### Crystals that contain carbon and their calculated volume per atom and density of states near the Fermi level

Calculations with the unnamed plane-wave code at the r2SCAN level supply the volume per atom and density of states near the Fermi level of the 11 crystals that contain carbon assembled in the table. Some of the crystals considered here exist only on paper, and calculations of this kind do not reveal whether all of them can be made.

```
crystal      structure  volume per atom (Å³)  DOS within 0.2 eV of the Fermi level (states/eV per atom)
Pr3CdC           Pm-3m                  27.0                                                        3.1
Ti5C2N3          P-6m2                  10.1                                                        0.7
NbVRuC           P-6m2                  12.6                                                        0.7
V2W3C5           P-6m2                  10.0                                                        0.5
Ti2VCN2           P3m1                   9.3                                                        0.4
NbC        zinc blende                  14.1                                                        0.4
MoC             P6_3mc                  12.0                                                        0.4
MoSiC2             R3m                  11.6                                                        0.4
TiTaSi2C4         P3m1                  12.0                                                        0.3
WSi2C3            P3m1                  11.2                                                        0.2
SiSn2C             R3m                  21.4                                                        0.2
```

The volume per atom spans the range from 9.3 Å³ for Ti2VCN2 to 27.0 Å³ for Pr3CdC. Within this table, the density of states near the Fermi level and the volume per atom show no clear relation to each other.